Table of minimum direct gaps, crystals that contain nitrogen

The table gives minimum direct gaps of 18 crystals that contain nitrogen. These are calculated values, obtained with PBE in SIESTA. Geometry relaxation was done with a different method, PBEsol, before these calculations. Unlike the other columns, mean atomic mass is not a calculated value. It is set by the formula.

| crystal | minimum direct gap (eV) | mean atomic mass (u) |
|---|---|---|
| ScAl4BN6 (P3m1) | 2.44 | 21 |
| Sc3AlN4 (R-3m) | 1.49 | 27 |
| Sc4N3F3 (C2) | 2.15 | 28 |
| ZnCdC4S4N4 (I-4) | 3.88 | 29 |
| ZnSiN2 (Pna2_1) | 3.87 | 30 |
| Al4GaInN6 (Cm) | 2.50 | 31 |
| Sc3AlGa2N6 (Cm) | 1.59 | 32 |
| Zr3Si3N8 (P-6) | 2.08 | 34 |
| AlGa4N5 (I-4) | 2.33 | 38 |
| Sc2InN3 (P-3m1) | 2.14 | 41 |
| HfSi2N4 (Cc) | 2.02 | 42 |
| LaSc4InN6 (C2/m) | 1.43 | 43 |
| ZrHf2Si3N8 (P1) | 2.64 | 46 |
| YSc2In2N5 (Cm) | 1.38 | 48 |
| AlIn3N4 (P3m1) | 0.39 | 53 |
| Y3InN4 (Cmmm) | 0.82 | 55 |
| Y3InN4 (I4/mmm) | 0.84 | 55 |
| Si3Pb3N8 (P-6) | 0.21 | 58 |

In most cases, a larger minimum direct gap goes with a lower mean atomic mass. ZrHf2Si3N8 and Sc3AlN4 do not fit. With 2.64 eV against 1.49 eV, ZrHf2Si3N8 has the larger minimum direct gap. Its mean atomic mass, 46 u, is nonetheless higher than that of Sc3AlN4, 27 u.